For 11 crystals of space group P6_3mc, the table shows the band gaps. These were obtained from HSE06@PBE calculations in GPAW. The structures used here come from an earlier relaxation with LDA. The mean atomic mass in the table was not calculated. It is taken from the formula.

| crystal | mean atomic mass (u) | band gap (eV) |
|---|---|---|
| K5AuBiP | 79.1 | 1.10 |
| NaSnP | 57.6 | 1.11 |
| GaIn3N4 | 58.8 | 1.16 |
| K5AuSbP | 68.1 | 1.38 |
| NaMgP | 26.1 | 1.68 |
| SnC | 65.4 | 1.77 |
| MgZnSe2 | 61.9 | 2.79 |
| SiC | 20.0 | 3.22 |
| Mg2ZnO3 | 27.0 | 4.03 |
| AlB2N3 | 15.1 | 5.15 |
| H4NF | 6.2 | 8.14 |

The band gap ranges from 1.10 eV for K5AuBiP to 8.14 eV for H4NF. Crystals with a larger band gap mostly have a lower mean atomic mass. There are exceptions. The tendency fails for SnC and NaSnP. Of the two, SnC has the larger band gap, with 1.77 eV against 1.11 eV. But the mean atomic mass of SnC is higher: 65.4 u against 57.6 u.